The table below lists the electron affinity, ionisation energy and band gap of 8 films with (100) faces, all calculated with LDA in SIESTA 5.4.2. The geometries used here were relaxed with PBE first.

```
crystal	crystal structure	film	electron affinity (eV)	ionisation energy (eV)	band gap (eV)
HfO2(100)	Pca2_1	7.9 Å	3.4	7.280	3.9
TiWO5(100)	Pmn2_1	7.6 Å	5.1	7.127	2.0
Zn5TeSe4(100)	I-4m2	8.3 Å	3.9	5.563	1.7
ZnCd4Te5(100)	Imm2	9.2 Å	4.0	5.435	1.5
NaAg4Br5(100)	C2/m	6.0 Å	4.8	6.048	1.2
Ge4Se5S3(100)	C2	10.2 Å	4.5	5.732	1.2
GaAlAs2(100)	Pmn2_1	6.1 Å	4.6	5.500	0.9
SiGe2Sn(100)	C2/m	6.8 Å, H-capped	4.3	4.495	0.2
```

Ionisation energy and band gap tend to move together here. The crystals with a higher ionisation energy mostly show a larger band gap. This does not hold for NaAg4Br5(100) and Zn5TeSe4(100), though: the ionisation energy of NaAg4Br5(100) is higher (6.048 eV compared with 5.563 eV), yet its band gap is smaller than that of Zn5TeSe4(100) (1.2 eV compared with 1.7 eV).